For each of 12 crystals of space group R3m that contain oxygen the table gives density, maximum zone-centre phonon frequency without LO shift and mean nearest-neighbour distance from MACE-MPA-0 calculations run in MACE 0.3.16.

```
crystal     density (g/cm³)  max. phonon at Γ, no LO shift (cm⁻¹)  mean nearest-neighbour distance (Å)
Hf3CO8                  3.9                               1048.18                                 1.69
SrTiO2                  4.2                                476.76                                 2.06
Mg3Zn4O7                4.3                                572.91                                 2.00
BaAlInO4                5.5                                722.00                                 2.06
ZnInAuO4                7.7                                569.33                                 2.10
BaSrZr2O6               5.5                                776.79                                 2.24
ZrAlAg2BO6              5.0                               1101.12                                 1.81
ZrRuPb2O6               8.4                                737.70                                 2.14
BaHfO2                  7.2                                569.54                                 2.18
Fe2SbAsO6               4.8                                695.15                                 1.92
MgZn4O5                 4.9                                548.41                                 2.00
ZrHfGeSnO6              6.2                                740.69                                 2.05
```

On the whole, the density is higher for crystals whose mean nearest-neighbour distance is larger. Not every pair fits. Although the mean nearest-neighbour distance of SrTiO2 is larger than that of ZrAlAg2BO6 (2.06 Å, 1.81 Å), its density, 4.2 g/cm³, is lower than the 5.0 g/cm³ of ZrAlAg2BO6.

A further exception is BaSrZr2O6 compared with ZnInAuO4. The mean nearest-neighbour distance of BaSrZr2O6 (2.24 Å) is larger than that of ZnInAuO4 (2.10 Å), but its density (5.5 g/cm³) is lower than that of ZnInAuO4 (7.7 g/cm³). ZrRuPb2O6 has the highest density in the table (8.4 g/cm³), and Hf3CO8 has the lowest density (3.9 g/cm³).